### Films that contain thallium: calculated surface energy, density of states near the Fermi level and work function

The following table summarizes the surface energy, density of states near the Fermi level and work function of 7 films that contain thallium, as calculated with Quantum ESPRESSO at the PBEsol level.

```
crystal            crystal structure    film  surface energy (J/m²)  DOS within 0.2 eV of the Fermi level (states/eV per atom)  work function (eV)
TlCu2Se2(100)                 I4/mmm   7.6 Å                   0.45                                                        0.5                 5.0
TlNi2S2(101)                  I4/mmm  10.7 Å                   0.49                                                        0.9                 4.9
TlNi2Se2(101)                 I4/mmm   7.3 Å                   0.47                                                        0.9                 4.8
TlFeNiS2(100)                  I-4m2   5.5 Å                   0.69                                                        0.5                 4.4
BaTl2(10-10)                P6_3/mmc   9.1 Å                   0.82                                                        1.1                 3.9
Ga2InTl3C3(10-10)              P-62m  21.4 Å                   1.04                                                        0.2                 3.8
LaTl3(111)                Cu3Au type   5.5 Å                   0.71                                                        0.7                 3.4
```

A higher surface energy is generally accompanied by a smaller work function, although the trend is not strict. An exception is found for TlNi2S2(101) and TlNi2Se2(101). The surface energy of TlNi2S2(101) is higher (0.49 J/m² against 0.47 J/m²), yet its work function is larger (4.9 eV against 4.8 eV). When the crystals are grouped, the 3 that contain nickel show a mean work function of 4.7 eV, while the remainder show 4.0 eV. Among the crystals considered, TlCu2Se2(100) has the largest work function, at 5.0 eV, while the smallest work function, 3.4 eV, is obtained for LaTl3(111).